### Calculated transverse speed of sound and shear modulus of crystals of two elements

The table below lists the transverse speed of sound and shear modulus of 20 crystals of two elements, calculated with PET-OMAD-S in UPET.

| crystal | structure | transverse speed of sound (km/s) | shear modulus (GPa) |
|---|---|---|---|
| MgSc | CsCl type | 3.01 | 23 |
| Nb3Ag | P2/m | 2.13 | 42 |
| NiGe2 | fluorite | 2.04 | 31 |
| Au3As | Cu3Au type | 0.63 | 6 |
| NbO | Pm-3m | 3.99 | 117 |
| AgI | zinc blende | 0.90 | 5 |
| ScTi7 | P-6m2 | 2.90 | 38 |
| CsBi | P4/mmm | 1.56 | 18 |
| Al3Ir | P-6m2 | 2.19 | 36 |
| SrSi2 | P4_132 | 2.98 | 31 |
| NbW3 | P2/m | 2.42 | 98 |
| SnPb3 | Cu3Au type | 0.93 | 9 |
| MgPt2 | cubic Laves | 2.35 | 75 |
| BaLi | CsCl type | 1.46 | 6 |
| Li7Zn | P-6m2 | 2.72 | 10 |
| NiSe | rock salt | 2.13 | 35 |
| InAs | NiAs type | 1.50 | 15 |
| Sr2Sn | Pnma | 1.83 | 15 |
| Si9Ge | R3m | 4.31 | 49 |
| BePd | CsCl type | 2.76 | 67 |

In general, a higher shear modulus goes with a higher transverse speed of sound in this table, though not in every case. One case against the tendency: Nb3Ag, with a higher shear modulus than MgSc (42 GPa against 23 GPa), has a transverse speed of sound of 2.13 km/s, which is lower than the 3.01 km/s of MgSc.